Calculated band gap and volume per atom for crystals of space group R3m

This table collects calculated values for 11 crystals of space group R3m. The properties shown are band gap and volume per atom, and every value comes from optB86b-vdW calculations in VASP.

| crystal | band gap (eV) | volume per atom (Å³) |
|---|---|---|
| BaTiO3 | 2.260 | 12.915 |
| MoSe2 | 0.841 | 20.493 |
| InBiTeSe2 | 0.373 | 29.274 |
| SiGe3 | 0.285 | 22.383 |
| GeSb2Se4 | 0.241 | 25.933 |
| InTe | 0.154 | 35.897 |
| NiTe | 0.000 | 19.099 |
| Ga2In2As3P | 0.000 | 25.350 |
| GaInSbAs | 0.000 | 29.347 |
| In2AsP | 0.000 | 27.438 |
| NiSe | 0.000 | 15.842 |

It is natural to ask whether the volume per atom and the band gap are linked. For the crystals in this table, there is no clear sign that they are. We should add that whether every one of these crystals can be made is not something these calculations reveal. Some of them are only on paper.